## Crystals of space group Pm that contain sulfur: computed effective hole mass, effective electron mass and mean nearest-neighbour distance

Listed are 8 crystals of space group Pm that contain sulfur with their effective hole mass, effective electron mass and mean nearest-neighbour distance, all calculated with rev-vdW-DF2 as implemented in VASP 6.6.1.

| crystal | hole mass (mₑ) | electron mass (mₑ) | mean nearest-neighbour distance (Å) |
|---|---|---|---|
| Hg4Se3S | 0.61 | 0.287 | 2.495 |
| WMo3Te6S2 | 1.82 | 0.599 | 2.572 |
| Ge3SnSe3S | 0.31 | 0.373 | 2.561 |
| WMo3Te4Se3S | 1.53 | 0.862 | 2.571 |
| Mo4Te7S | 3.15 | 0.617 | 2.651 |
| Ge8TeSe5S2 | 0.41 | 0.261 | 2.551 |
| Ge7SnSe5S3 | 0.38 | 0.249 | 2.537 |
| W3MoTe4S4 | 1.21 | 0.532 | 2.525 |

- Crystals with a larger mean nearest-neighbour distance mostly have a larger effective electron mass as well, though not without exception.
- Ge8TeSe5S2 and W3MoTe4S4 go against this tendency: Ge8TeSe5S2 has the larger mean nearest-neighbour distance (2.551 Å against 2.525 Å), yet its effective electron mass is smaller (0.261 mₑ against 0.532 mₑ).
- The mean nearest-neighbour distance barely separates WMo3Te6S2 (2.572 Å) from WMo3Te4Se3S (2.571 Å). The effective electron mass does: 0.599 mₑ against 0.862 mₑ.